**Crystals that contain nitrogen: calculated density and elastic constant C33**

The entries of the following table give the density and elastic constant C33 of 10 crystals that contain nitrogen, as computed with r2SCAN in the unnamed code.

| crystal | structure | density (g/cm³) | C33 (GPa) |
|---|---|---|---|
| Zr3CN2 | I4/mmm | 7.00 | 508.09 |
| Zr3RuN4 | I4/mmm | 7.72 | 577.83 |
| ZrHfNb2N4 | P-6m2 | 9.48 | 600.11 |
| Mg6Zn2BN | P4/mmm | 2.94 | 129.93 |
| ZrHf2TaN4 | I-4m2 | 12.44 | 636.08 |
| Hf3Sn3N8 | P-6 | 7.09 | 265.50 |
| LaIn2N3 | P-3m1 | 7.86 | 280.85 |
| AlGaPN | P3m1 | 3.80 | 278.43 |
| NbMoN | P3m1 | 8.67 | 405.30 |
| MoN | NiAs type | 9.17 | 598.42 |

The two ends of the range in elastic constant C33 are marked by ZrHf2TaN4, with 636.08 GPa, and by Mg6Zn2BN, with 129.93 GPa. The elastic constant C33 and the density broadly rise together. Where the elastic constant C33 is higher, the density is usually higher too. Comparing Zr3CN2 with LaIn2N3 shows a departure from the tendency: Zr3CN2 has the higher elastic constant C33 (508.09 GPa versus 280.85 GPa) but the lower density (7.00 g/cm³ versus 7.86 g/cm³). Taking the 4 crystals that contain zirconium as one group, their mean elastic constant C33 comes to 580.53 GPa, against 326.40 GPa for all other crystals in the table. The elastic constant C33 is nearly identical for LaIn2N3 and AlGaPN, at 280.85 GPa and 278.43 GPa, but their density differs markedly, being 7.86 g/cm³ and 3.80 g/cm³ respectively.